# Table of substitution energy and change in volume per atom, gold-doped crystals that contain ruthenium

Below, 6 gold-doped crystals that contain ruthenium with their substitution energy and change in volume per atom, each value calculated at the r2SCAN level in the unnamed plane-wave code.

| crystal | crystal structure | defect | substitution energy (eV) | change in volume (%) |
|---|---|---|---|---|
| Pt3Ru2 | R-3m | Au-doped, cell of 35 atoms | 0.3 | 0.4 |
| Ru | hcp | Au-doped, cell of 36 atoms | 1.2 | 0.7 |
| Al4NiPtIrRu | Pmmm | Au-doped, cell of 32 atoms | 1.8 | 0.7 |
| Rh2Ru5 | C2/m | Au-doped, cell of 35 atoms | 0.7 | 0.7 |
| TiNbRu2 | P4/mmm | Au-doped, cell of 32 atoms | 1.3 | 1.1 |
| AlRu | CsCl type | Au-doped, cell of 32 atoms | 3.0 | 1.2 |

There is a positive tendency between change in volume per atom and substitution energy. Where the change in volume per atom is larger, the substitution energy is mostly higher too. Compare Au-doped TiNbRu2 with Au-doped Al4NiPtIrRu: change in volume per atom 1.1 % against 0.7 %, so Au-doped TiNbRu2 has the larger change in volume per atom. Its substitution energy, 1.3 eV, is still lower than the 1.8 eV of Au-doped Al4NiPtIrRu. Of all entries, Au-doped AlRu has the largest change in volume per atom, at 1.2 %. Au-doped Pt3Ru2 has the smallest, at 0.4 %. The defects are neutral, and their energies are for atoms exchanged with the pure elements.